Table of crystals of space group R3m with band gaps

Below are 9 crystals of space group R3m. Their band gaps were calculated with HLE17. The program was VASP 6.6.1. Before these calculations, all structures were relaxed with r2SCAN. The column with the mean atomic mass needs no calculation. The formula determines it.

| crystal | mean atomic mass (u) | band gap (eV) |
|---|---|---|
| GaInSe2 | 86 | 0.413 |
| InTlSe2 | 119 | 0.921 |
| AlGa2In2P5 | 55 | 1.271 |
| AlInAsP | 62 | 1.566 |
| Al3GaInP5 | 42 | 1.741 |
| Mg2ZnCd2Te5 | 98 | 1.748 |
| AgCSN | 41 | 3.768 |
| AlSbO3 | 39 | 3.923 |
| AlN | 20 | 4.795 |

- No crystal in the table has a band gap above that of AlN, which is 4.795 eV. No crystal has one below that of GaInSe2, which is 0.413 eV.
- The band gap and the mean atomic mass tend to move in opposite directions. There may be exceptions.
- Not every pair follows the trend. For Mg2ZnCd2Te5, the band gap is 1.748 eV and the mean atomic mass is 98 u. For AlGa2In2P5, they are 1.271 eV and 55 u. So Mg2ZnCd2Te5 has the larger band gap but the higher mean atomic mass.
- The band gap of Al3GaInP5 is 1.741 eV, close to the 1.748 eV of Mg2ZnCd2Te5. Yet the mean atomic mass of Al3GaInP5 is 42 u, while that of Mg2ZnCd2Te5 is 98 u.